## Calculated outward shift of the neighbours, defect formation energy and maximum shift of a host atom of nitrogen vacancies in crystals that contain nitrogen

Below are the outward shift of the neighbours, defect formation energy and maximum shift of a host atom of 9 nitrogen vacancies in crystals that contain nitrogen. All values were calculated with SevenNet-l3i5 in SevenNet.

```
crystal,crystal structure,defect,mean outward shift of neighbours (Å),defect formation energy (eV),max. shift of a host atom (Å)
SiGe5N8,I-4,"N vacancy (next to 3 Ge), cell of 27 atoms",-0.18,1.6,0.184
Al2Ga2PN3,Pmm2,"N vacancy (site 2 of 3), cell of 31 atoms",-0.14,3.3,0.344
GaAlN2,P3m1,"N vacancy (next to 1 Al and 3 Ga), cell of 31 atoms",-0.12,4.8,0.168
Zr3Si3N8,R3,"N vacancy (next to 1 Si), cell of 27 atoms",-0.10,3.3,0.775
ZrSi4GeN8,I-4,"N vacancy (next to 2 Si), cell of 27 atoms",-0.09,3.6,0.329
Sc3Al2InN6,P3m1,"N vacancy (site 4 of 6), cell of 47 atoms",0.00,1.8,0.080
Zr4CN3,Pm-3m,"N vacancy, cell of 31 atoms",0.02,3.2,0.023
NbAlN2,R-3m,"N vacancy, cell of 27 atoms",0.05,2.7,0.108
NbN,WC type,"N vacancy, cell of 35 atoms",0.05,1.3,0.059
```

Averaged over the 3 crystals that contain silicon, the outward shift of the neighbours was -0.12 Å, compared with -0.02 Å for the others. A larger maximum shift of a host atom tended to go with a smaller outward shift of the neighbours.

The N vacancy in Zr3Si3N8 and the N vacancy in SiGe5N8 went against this. The N vacancy in Zr3Si3N8 had the larger maximum shift of a host atom, 0.775 Å against 0.184 Å, but its outward shift of the neighbours, -0.10 Å, was larger than the -0.18 Å of the N vacancy in SiGe5N8. The tendency also failed for the N vacancy in ZrSi4GeN8 and the N vacancy in GaAlN2. Here the N vacancy in ZrSi4GeN8 was the crystal with the larger maximum shift of a host atom, 0.329 Å compared with 0.168 Å, and still its outward shift of the neighbours was larger than that of the N vacancy in GaAlN2: -0.09 Å against -0.12 Å. The defects were neutral, and their energies were for atoms exchanged with the pure elements.